# Calculated band gaps of crystals of space group I-4m2 that contain phosphorus

We compute the band gaps of 7 crystals of space group I-4m2 that contain phosphorus with WC, using Quantum ESPRESSO, and collect the results in the table below. We relax all crystal structures with r2SCAN before these calculations. The mean atomic mass does not come from the calculations but follows directly from the formula. With WC, band gaps typically come out smaller than in experiment.

| crystal | band gap (eV) | mean atomic mass (u) |
|---|---|---|
| Al3As2P | 1.32 | 44 |
| Al2CuPSe2 | 0.88 | 51 |
| Ga3As2P | 0.74 | 65 |
| Y2CuPSe2 | 0.64 | 72 |
| In5SbP4 | 0.00 | 82 |
| In3As2P | 0.00 | 88 |
| In2CuPSe2 | 0.00 | 80 |

The mean atomic mass and the band gap run in opposite directions: where the mean atomic mass is higher, the band gap is usually smaller.